Calculated values of mean nearest-neighbour distance, work function and surface energy for 10 films that contain tin are collected in the table. The calculations used r2SCAN in the unnamed code.

| crystal | crystal structure | film | mean nearest-neighbour distance (Å) | work function (eV) | surface energy (J/m²) |
|---|---|---|---|---|---|
| Si2GeSnC2(100) | I-4m2 | 5.2 Å | 2.01 | 5.073 | 1.6 |
| NiRuSiSn(100) | Pmn2_1 | 5.5 Å | 2.34 | 4.462 | 1.8 |
| LiNi2Sn(110) | Heusler | 10.6 Å | 2.50 | 4.131 | 1.1 |
| Ni3Sn2(001) | Pnma | 8.2 Å | 2.50 | 4.740 | 1.3 |
| La2Ni2Sn(100) | P4/mbm | 3.7 Å | 2.51 | 2.318 | 1.1 |
| Nb2VSn(010) | Ama2 | 7.3 Å | 2.56 | 4.522 | 2.1 |
| FeSn(10-11) | P6/mmm | 8.4 Å | 2.59 | 4.456 | 1.3 |
| CaRu4Sn6(001) | I-42m | 14.7 Å | 2.67 | 4.655 | 1.5 |
| Li7Sn2(110) | Cmmm | 11.9 Å | 2.67 | 3.767 | 1.1 |
| NiAuSn8(010) | C222 | 11.6 Å | 2.69 | 4.214 | 0.4 |

With 2.1 J/m², Nb2VSn(010) has the highest surface energy in the table, while NiAuSn8(010) has the lowest, 0.4 J/m². In most cases, the surface energy is higher where the work function is larger. Compare Ni3Sn2(001) with NiRuSiSn(100): Ni3Sn2(001) has the larger work function, 4.740 eV against 4.462 eV, and still its surface energy (1.3 J/m²) is lower than that of NiRuSiSn(100) (1.8 J/m²). A clear contrast appears between Nb2VSn(010) and FeSn(10-11): nearly equal in work function (4.522 eV, 4.456 eV), they differ in surface energy (2.1 J/m², 1.3 J/m²).